Calculated elastic constant C13, shear modulus and lattice parameter a for crystals of space group P-4m2 that contain arsenic

Values of elastic constant C13, shear modulus and lattice parameter a were calculated for 6 crystals of space group P-4m2 that contain arsenic using PET-OMat-S+D3(BJ) in UPET and are tabulated here.

```
crystal     C13 (GPa)  shear modulus (GPa)   a (Å)
Al4AsP3         64.21                   44  3.8931
ZrTiCo2As2      94.89                   93  4.0020
Ga3InAs4        49.11                   33  4.0896
Ga4Sb2AsP       42.47                   35  4.1372
AlInAs2         49.51                   31  4.1588
AlGaIn2As4      48.24                   30  4.1604
```

The largest and smallest values of shear modulus are found for ZrTiCo2As2 (93 GPa) and AlGaIn2As4 (30 GPa) respectively. There is an inverse tendency: where the shear modulus is higher, the lattice parameter a is usually smaller. One exception is ZrTiCo2As2 compared with Al4AsP3. Its shear modulus of 93 GPa exceeds the 44 GPa of Al4AsP3, while its lattice parameter a of 4.0020 Å is larger than the 3.8931 Å of Al4AsP3. Of the crystals listed, 3 contain indium. Their mean shear modulus is 31 GPa, while the others average 57 GPa.

Not every crystal here is known to be makeable. Some exist only on paper, and calculations of this kind do not settle the question.